Crystals that contain tantalum: minimum direct gap, density and effective electron mass

This table covers 10 crystals that contain tantalum. Its columns give the minimum direct gap, density and effective electron mass, computed with PBEsol using ABINIT 10.8.3. One column is different. The mean atomic mass comes from the formula, not from the calculations.

```
crystal,structure,minimum direct gap (eV),density (g/cm³),mean atomic mass (u),electron mass (mₑ)
Cs2TaNbO6,Fm-3m,1.55,7.71,63.6,0.40
Cs2TaNbO6,P4/mmm,1.34,7.71,63.6,0.40
Ba2TaGaO6,Fm-3m,4.00,7.97,62.1,1.09
CsNaTa2O6,Amm2,2.71,7.83,61.4,0.48
YTaO4,I4_1/a,4.73,7.65,55.6,1.75
BaLi2Ta2O7,I4/mmm,2.58,7.25,52.1,0.42
KNaTa2O6,Amm2,2.41,6.97,52.0,0.40
K2TaNbO6,Amm2,2.21,5.87,44.8,0.45
Na2TaNbO6,R3,2.70,5.83,41.6,0.64
Na2TaNbO6,Fm-3m,1.94,5.65,41.6,0.40
```

Ba2TaGaO6 has the highest density here, 7.97 g/cm³. Na2TaNbO6 (Fm-3m) has the lowest, 5.65 g/cm³. The mean atomic mass and the density tend to move together. A higher mean atomic mass usually comes with a higher density. There can be exceptions.

Not every pair follows this. For Cs2TaNbO6 (Fm-3m), the mean atomic mass is 63.6 u, above the 62.1 u of Ba2TaGaO6. But the density of Cs2TaNbO6 (Fm-3m) is 7.71 g/cm³, which is lower than the 7.97 g/cm³ of Ba2TaGaO6. Here Cs2TaNbO6 (Fm-3m) loses to Ba2TaGaO6 in density. Its atoms are heavier, so that cannot be it. Its atoms take more room, at 13.7 Å³ each against 12.9 Å³. Since density is mean atomic mass over volume per atom, that settles it. Group the crystals. The 3 that contain caesium have a mean density of 7.75 g/cm³. The remaining ones have a mean of 6.74 g/cm³.